The table below lists the maximum gap near the Fermi level and defect formation energy of 14 point defects in crystals that contain indium, which I calculated with PBEsol in VASP.

```
crystal,crystal structure,defect,max. gap near the Fermi level (eV),defect formation energy (eV)
Ga2InN3,Cm,"Cu interstitial, cell of 25 atoms",0.3,4.04
ScIn3N4,P4/mmm,"In-on-Sc antisite, −3% biaxial strain in the (001) plane, cell of 32 atoms",0.3,4.00
In6SbP5,Cm,"P-on-In antisite (site 5 of 6), cell of 36 atoms",0.4,2.32
AlGaInN3,P3m1,"Ga-on-Al antisite (site 2 of 2), cell of 36 atoms",0.8,1.68
In7Te10,R32,"In vacancy (site 3 of 3), cell of 33 atoms",0.8,1.92
VInC2,R3m,"F interstitial, cell of 29 atoms",0.8,-0.67
Al2In5P7,R3m,"Cu interstitial, cell of 43 atoms",0.9,1.56
AlGa4In3P8,Pm,"Ga-on-In antisite (site 1 of 3), cell of 32 atoms",1.0,-0.44
AlInHgTe4,I-4,"Al-on-In antisite, cell of 35 atoms",1.0,-0.24
Al3Ga2InN6,P3m1,"Ga-on-Al antisite (site 3 of 3), cell of 36 atoms",1.2,1.75
Y3Al2GaIn2N8,Cm,"Y-on-In antisite (site 2 of 2), cell of 32 atoms",1.2,-3.95
LiInTe2,I-42d,"In vacancy, cell of 31 atoms",1.2,2.73
Al2GaInN4,Cm,"Ga-on-In antisite (site 1 of 2), cell of 32 atoms",1.9,-1.44
ScInO3,R32,"Sc-on-In antisite, cell of 40 atoms",3.0,-4.98
```

The defect formation energy ranged from −4.98 eV for the Sc-on-In antisite in ScInO3 up to 4.04 eV for the Cu interstitial in Ga2InN3. The maximum gap near the Fermi level and the defect formation energy tended to move in opposite directions: where the maximum gap near the Fermi level was larger, the defect formation energy was mostly lower. The In vacancy in LiInTe2 and the F interstitial in VInC2 did not fit this. The maximum gap near the Fermi level of the In vacancy in LiInTe2 was larger (1.2 eV against 0.8 eV), but its defect formation energy was higher, 2.73 eV against −0.67 eV.

These were neutral defects, and the energies assumed atoms exchanged with the pure elements.